## Crystals of three elements: band gaps

Below are calculated values of the band gaps for 7 crystals of three elements. The method throughout was r2SCAN0, run in the unnamed code. The crystal structures had been relaxed beforehand with PBE. Unlike the other columns, the mean atomic mass is not a computed quantity but follows from the formula.

| crystal | mean atomic mass (u) | band gap (eV) |
|---|---|---|
| Ge5SnN8 (Pm) | 42 | 3.7 |
| TiSi3O8 (P2/m) | 22 | 3.9 |
| Sc7GaN8 (C2/m) | 31 | 2.2 |
| Li2PdSe2 (Immm) | 56 | 2.1 |
| Li2PdS2 (Immm) | 37 | 2.7 |
| Li2PdO2 (Immm) | 30 | 4.2 |
| MgCo2O4 (Pmmn) | 29 | 5.1 |

The largest band gap in the table belongs to MgCo2O4 (5.1 eV), and the smallest to Li2PdSe2 (2.1 eV). Where the band gap is larger, the mean atomic mass is mostly lower, though not in every case. It does not hold for Ge5SnN8 against Sc7GaN8: band gap 3.7 eV against 2.2 eV, but mean atomic mass 42 u against 31 u, so the mean atomic mass of Ge5SnN8 is higher. Averaged over the 3 crystals that contain oxygen, the band gap is 4.4 eV. For the remainder the average is 2.7 eV. With just one element replaced by the next in its group, the band gap goes down step by step: Li2PdO2 4.2 eV, Li2PdS2 2.7 eV, Li2PdSe2 2.1 eV.